## Calculated densities of states near the Fermi level for crystals that contain silver

Calculations with LAK in VASP 6.6.1 gave the densities of states near the Fermi level listed here. The table holds 7 crystals that contain silver. The atomic positions and cells were first relaxed with LDA. Unlike the other columns, the mean atomic mass is not computed. The formula gives it.

\begin{tabular}{lrrr}
\hline
crystal & structure & DOS within 0.2 eV of the Fermi level (states/eV per atom) & mean atomic mass (u) \\
\hline
InAgAu3 & P3m1 & 0.298 & 163 \\
AgAu2Sn & P-6m2 & 0.462 & 155 \\
AgAuSn2 & P-3m1 & 0.315 & 136 \\
NiAg5Sn2 & Pmm2 & 0.327 & 104 \\
LiAg7 & Fm-3m & 0.251 & 95 \\
Cu3Ag3Sb2 & Pmm2 & 0.244 & 95 \\
Mn6ZnAgN2 & P4/mmm & 0.360 & 53 \\
\hline
\end{tabular}

AgAu2Sn has the highest density of states near the Fermi level, at 0.462 states/eV per atom. Cu3Ag3Sb2 has the lowest, at 0.244 states/eV per atom. Sorting by density of states near the Fermi level gives no clear order in mean atomic mass. The two look unrelated in this set.